### Results for films that contain germanium: mean nearest-neighbour distance, density of states near the Fermi level and surface energy

This table holds mean nearest-neighbour distance, density of states near the Fermi level and surface energy of 11 films that contain germanium, all worked out by calculation in GPAW 26.7.0 with PBEsol.

```
crystal,crystal structure,film,mean nearest-neighbour distance (Å),DOS within 0.2 eV of the Fermi level (states/eV per atom),surface energy (J/m²)
PdPt5Ge3(010),Amm2,17.6 Å,2.489,0.27,1.602
PtGe4(101),P4/nbm,7.6 Å,2.516,0.30,0.716
TiNbSi3Ge(100),C2,8.4 Å,2.566,0.57,2.043
TiNbSi2Ge2(100),C2,8.5 Å,2.550,0.58,1.916
NbWGe4(110),C2/m,6.2 Å,2.635,0.62,1.901
Ti2SiGe(100),Pmn2_1,5.5 Å,2.484,0.62,1.921
TiNbGe4(110),F222,8.6 Å,2.582,0.67,2.017
Re2SiGe(001),P2_1,9.7 Å,2.426,0.71,2.475
TaSiGe(001),C2,6.7 Å,2.609,0.77,2.276
Mn2Co2SiGe(11-20),P-6m2,4.0 Å,2.427,0.98,2.103
WSiGe(010),Pmmn,4.0 Å,2.566,1.09,2.129
```

On the whole, the density of states near the Fermi level is higher where the surface energy is higher. One exception: TiNbSi3Ge(100) has a higher surface energy than NbWGe4(110), 2.043 J/m² against 1.901 J/m², but a lower density of states near the Fermi level, 0.57 states/eV per atom against 0.62 states/eV per atom. Re2SiGe(001) is another exception. It has the higher surface energy (2.475 J/m² against 2.103 J/m² for Mn2Co2SiGe(11-20)), yet its density of states near the Fermi level is lower, at 0.71 states/eV per atom against 0.98 states/eV per atom. Mean density of states near the Fermi level: 0.76 states/eV per atom for the 7 crystals that contain silicon, 0.47 states/eV per atom for the rest. WSiGe(010) has the highest density of states near the Fermi level in the table, at 1.09 states/eV per atom, and PdPt5Ge3(010) the lowest, at 0.27 states/eV per atom.